The table lists 12 crystals that contain palladium with their net spin moment per atom and degree of spin polarisation near the Fermi level. We calculated these values with r2SCAN, using VASP. The crystal structures were relaxed beforehand with PBEsol.

```
crystal      structure  net moment per atom (μB)  degree of spin polarisation (%)
CoPd4PtSi3          Pm                       0.2                             22.3
Ni5Pd             P2/m                       0.7                             76.8
Co3PdB2           Fmm2                       0.7                             64.9
Co2Ni2PdPt3       P4mm                       0.9                             66.5
CoNi2Pd          F-43m                       0.9                             70.5
Co3Cu2Pd          P3m1                       1.0                             52.3
Co5Pd3              Pm                       1.3                             60.9
Mn2Ni4AuPd        Pmmm                       1.3                             47.3
Mn2PdSe2S         P3m1                       1.3                             94.7
MnNi2Pd            R3m                       1.4                             67.3
Fe3Ni2Pd          C2/m                       1.7                             62.4
Fe5Co4Pd          P4/m                       2.3                             64.4
```

We find no clear trend between the net spin moment per atom and the degree of spin polarisation near the Fermi level. At 94.7 %, Mn2PdSe2S shows the highest degree of spin polarisation near the Fermi level of the set. CoPd4PtSi3 shows the lowest, with 22.3 %.